Crystals of the NiAs type: computed Poisson's ratio, lattice parameter c, elastic constant C12 and density of states near the Fermi level

The table below covers 6 crystals of the NiAs type. Its columns give the Poisson's ratio, lattice parameter c, elastic constant C12 and density of states near the Fermi level. None of these values was measured. They come from LDA calculations in SIESTA 5.4.2.

```
crystal  Poisson's ratio   c (Å)  C12 (GPa)  DOS within 0.2 eV of the Fermi level (states/eV per atom)
PdTe               0.397  5.5615        116                                                       0.50
CdSe               0.394  6.5393         67                                                       0.05
AuSn               0.388  5.5268         95                                                       0.31
WN                 0.359  5.6095        280                                                       0.63
NbS                0.270  6.5667        149                                                       0.64
HfN                0.249  5.3574        162                                                       0.25
```

PdTe has the highest Poisson's ratio in the table, at 0.397. HfN has the lowest Poisson's ratio, at 0.249. In most cases a higher elastic constant C12 goes with a lower Poisson's ratio. Take PdTe and CdSe. The elastic constant C12 of PdTe is higher, 116 GPa against 67 GPa. But its Poisson's ratio is higher, 0.397 against 0.394.